Calculations with PBEsol, run in Quantum ESPRESSO 7.5, provide the elastic constant C44 and density of the 6 crystals of the Cu3Au type that contain cobalt in the table below.

```
crystal  C44 (GPa)  density (g/cm³)
Al3Co        70.92             4.37
TiCo3       136.14             8.33
Co3Au       139.88            12.79
FeCo3       154.57             9.10
NbCo3       185.57             9.71
TaCo3       192.31            12.84
```

The elastic constant C44 and the density tend to rise together: a higher elastic constant C44 usually comes with a higher density. Compare FeCo3 with Co3Au: the elastic constant C44 is 154.57 GPa for FeCo3 and 139.88 GPa for Co3Au, while the density is 9.10 g/cm³ and 12.79 g/cm³. So the crystal with the higher elastic constant C44 here has the lower density. The lowest density belongs to Al3Co (4.37 g/cm³), the highest density to TaCo3 (12.84 g/cm³).